The following table holds 12 crystals of space group I-4m2 together with their band gap, mean nearest-neighbour distance and density, all calculated by me with HSE06 in VASP.

| crystal | band gap (eV) | mean nearest-neighbour distance (Å) | density (g/cm³) |
|---|---|---|---|
| ZrHfSiGeO8 | 6.72 | 1.753 | 6.168 |
| ZrSiGeSnO8 | 4.84 | 1.755 | 5.429 |
| Ti2SiGeO8 | 4.42 | 1.722 | 4.492 |
| Sc3Ga5N8 | 3.38 | 1.987 | 4.932 |
| Al2InP3 | 2.26 | 2.404 | 3.284 |
| Al2In3P5 | 2.06 | 2.463 | 3.922 |
| Be2Cd3Se4S | 2.00 | 2.437 | 5.081 |
| Ga2In3P5 | 1.76 | 2.466 | 4.521 |
| Al2InSb3 | 1.49 | 2.703 | 4.748 |
| Mg3Hg2Se5 | 1.44 | 2.606 | 5.237 |
| In3AsP2 | 1.02 | 2.575 | 5.016 |
| In3As2P | 0.70 | 2.604 | 5.292 |

The band gap and the mean nearest-neighbour distance tend to move in opposite directions: where the band gap is larger, the mean nearest-neighbour distance is mostly smaller. One counterexample is Al2InSb3 compared with In3AsP2. Its band gap is larger (1.49 eV versus 1.02 eV), while its mean nearest-neighbour distance is larger (2.703 Å versus 2.575 Å). I find the largest mean nearest-neighbour distance for Al2InSb3 (2.703 Å) and the smallest for Ti2SiGeO8 (1.722 Å).